### Basal-plane product of resistivity and mean free path, basal-plane Drude plasma energy, density and volume per atom of crystals that contain platinum

The following 9 crystals that contain platinum are listed with their basal-plane product of resistivity and mean free path, basal-plane Drude plasma energy, density and volume per atom, as calculated in VASP 6.6.1 with PBEsol.

| crystal | structure | basal-plane product of resistivity and mean free path (×10⁻¹⁶ Ω m²) | basal-plane Drude plasma energy (eV) | density (g/cm³) | volume per atom (Å³) |
|---|---|---|---|---|---|
| PtIr | P4/mmm | 4.2 | 8.43 | 22.1 | 14.543 |
| PtRh | P4/nmm | 3.9 | 7.91 | 17.3 | 14.260 |
| AuPt | P4/mmm | 6.8 | 7.12 | 20.4 | 15.984 |
| Pt3Ir | P-6m2 | 4.3 | 7.06 | 21.7 | 14.873 |
| FeNi2Pt | R-3m | 5.4 | 6.90 | 12.7 | 12.082 |
| CoPtSi2 | P4/mmm | 6.8 | 6.88 | 10.5 | 12.255 |
| Au3Pt | I4/mmm | 11.3 | 6.58 | 19.8 | 16.452 |
| MgPt2W | P4/mmm | 9.0 | 6.35 | 16.2 | 15.291 |
| NiCu2Pt | R3m | 6.4 | 6.04 | 12.9 | 12.291 |

Density ranges from 10.5 g/cm³ for CoPtSi2 to 22.1 g/cm³ for PtIr. As a tendency, volume per atom is larger in crystals whose density is higher. Against the tendency: density 22.1 g/cm³ for PtIr and 19.8 g/cm³ for Au3Pt, volume per atom 14.543 Å³ and 16.452 Å³. The volume per atom of PtIr is thus smaller despite its higher density. Density equals mean atomic mass divided by volume per atom. With mass in u and volume in Å³, multiplying by 1.6605 gives g/cm³.